We consider 10 crystals that contain chlorine. Their band gaps were calculated with VASP at the r2SCAN level and are listed below. Structural relaxation was carried out beforehand, with LDA. Unlike the other columns, the mean atomic mass is not calculated but taken from the formula.

```
crystal	structure	mean atomic mass (u)	band gap (eV)
Na4BrCl3	Pmmm	34.8	4.52
K4BrCl3	Pmmm	42.8	5.65
Rb2SnCl6	Fm-3m	55.8	2.89
K2ICl	C2/m	60.1	4.80
Zr2HfWCl12	R-3m	60.6	0.00
CaMoSe2Cl	I-4m2	65.9	0.00
Rb4BrCl3	Pmmm	66.0	5.68
CsCl	CsCl type	84.2	5.76
Cs4BrCl3	Pmmm	89.7	5.31
Tl4BrCl3	Pmmm	125.5	1.94
```

The band gap does not follow the mean atomic mass in any evident way here. The band gap does not change in one direction along the series Na4BrCl3 4.52 eV, K4BrCl3 5.65 eV, Rb4BrCl3 5.68 eV, Cs4BrCl3 5.31 eV, although only one element is replaced by the next one down its group.